This table covers 7 films with (110) faces that contain selenium. Their electron affinity, band gap and ionisation energy were calculated with PBE+D3(BJ) using VASP. The crystal structures had been relaxed with PBE before these calculations.

| crystal | crystal structure | film | electron affinity (eV) | band gap (eV) | ionisation energy (eV) |
|---|---|---|---|---|---|
| ZnSe2(110) | Pa-3 | 9.0 Å | 4.36 | 0.86 | 5.22 |
| SnSeS(110) | Imma | 5.4 Å | 4.80 | 0.90 | 5.71 |
| InAgSe2(110) | I-42d | 10.9 Å | 4.70 | 0.92 | 5.62 |
| HgSe(110) | zinc blende | 4.4 Å | 4.28 | 1.12 | 5.40 |
| CdSe(110) | zinc blende | 11.0 Å | 4.48 | 1.20 | 5.69 |
| KAg3Se2(110) | C2/m | 12.7 Å | 3.28 | 1.51 | 4.79 |
| Si4SeO7(110) | – | 12 Å, Se at the surface | 3.89 | 2.67 | 6.56 |

In this set the electron affinity is largest for SnSeS(110) (4.80 eV) and smallest for KAg3Se2(110) (3.28 eV). A larger band gap goes, on the whole, with a smaller electron affinity. Against the trend, InAgSe2(110) combines a larger band gap than ZnSe2(110) (0.92 eV versus 0.86 eV) with a larger electron affinity (4.70 eV versus 4.36 eV).